**Band gap, electron affinity and ionisation energy across films with (111) faces**

The table collects PBE0@PBE results from GPAW 26.7.0 for the band gap, electron affinity and ionisation energy of 9 films with (111) faces. We use crystal structures that were previously relaxed with PBEsol.

| crystal | crystal structure | film | band gap (eV) | electron affinity (eV) | ionisation energy (eV) |
|---|---|---|---|---|---|
| Li2Se(111) | antifluorite | 6.9 Å | 4.73 | 0.944 | 5.673 |
| Si3Cl(111) | – | 9 Å, H-capped, Cl at the surface | 2.19 | 4.202 | 6.388 |
| Si(111) | diamond | 12.5 Å, H-capped | 2.24 | 3.198 | 5.439 |
| Si3Br(111) | – | 9 Å, H-capped, Br at the surface | 2.16 | 3.865 | 6.020 |
| Mg2Ge(111) | – | 11 Å, Mg at the surface | 1.53 | 2.345 | 3.877 |
| Ca2OsH6(111) | Fm-3m | 4.1 Å | 4.39 | 0.616 | 5.005 |
| Si3H(111) | – | 9 Å, H-capped, H at the surface | 2.35 | 3.150 | 5.498 |
| C(111) | diamond | 6.2 Å, H-capped | 4.32 | 0.450 | 4.774 |
| Si3F(111) | – | 9 Å, H-capped, F at the surface | 2.15 | 5.088 | 7.233 |

The ionisation energy ranges from 3.877 eV for Mg2Ge(111) to 7.233 eV for Si3F(111). The electron affinity and the ionisation energy follow a common tendency, with a larger electron affinity generally going with a higher ionisation energy. Si(111) departs from this trend: its electron affinity is larger than that of Li2Se(111) (3.198 eV against 0.944 eV), yet its ionisation energy is lower (5.439 eV against 5.673 eV). The mean ionisation energy is 6.116 eV among the 5 crystals that contain silicon and 4.832 eV among the others.